In VASP 6.6.1, we ran r2SCAN+D4 calculations on 6 crystals that contain oxygen. The table holds the resulting band gap and effective hole mass. For the structure relaxation, r2SCAN+D3(BJ) was used, which is not the method behind the values shown here. Unlike the other columns, the mean atomic mass comes straight from the formula and not from the calculations.

```json
[
  {"crystal": "Bi4Te3O3 (R3m)", "band gap (eV)": 0.644, "mean atomic mass (u)": 126.7, "hole mass (mₑ)": 0.253},
  {"crystal": "BaSrTl4O4 (P2/m)", "band gap (eV)": 1.712, "mean atomic mass (u)": 110.6, "hole mass (mₑ)": 0.617},
  {"crystal": "BiBrO (Pnma)", "band gap (eV)": 3.106, "mean atomic mass (u)": 101.6, "hole mass (mₑ)": 1.056},
  {"crystal": "Bi2SeO5 (Aem2)", "band gap (eV)": 3.295, "mean atomic mass (u)": 72.1, "hole mass (mₑ)": 1.859},
  {"crystal": "Sb2O3 (Fd-3m)", "band gap (eV)": 3.399, "mean atomic mass (u)": 58.3, "hole mass (mₑ)": 2.146},
  {"crystal": "BaP2H4O4 (Ccce)", "band gap (eV)": 5.527, "mean atomic mass (u)": 24.3, "hole mass (mₑ)": 1.511}
]
```

Of all crystals in the table, Sb2O3 has the largest effective hole mass (2.146 mₑ), and Bi4Te3O3 has the smallest effective hole mass (0.253 mₑ). On the whole, the effective hole mass rises with the band gap: where the band gap is larger, the effective hole mass is mostly larger too. BaP2H4O4 and Bi2SeO5 go against this tendency. The band gap is 5.527 eV for BaP2H4O4 and 3.295 eV for Bi2SeO5, so it is larger for BaP2H4O4, but the effective hole mass of BaP2H4O4 is smaller: 1.511 mₑ compared with 1.859 mₑ.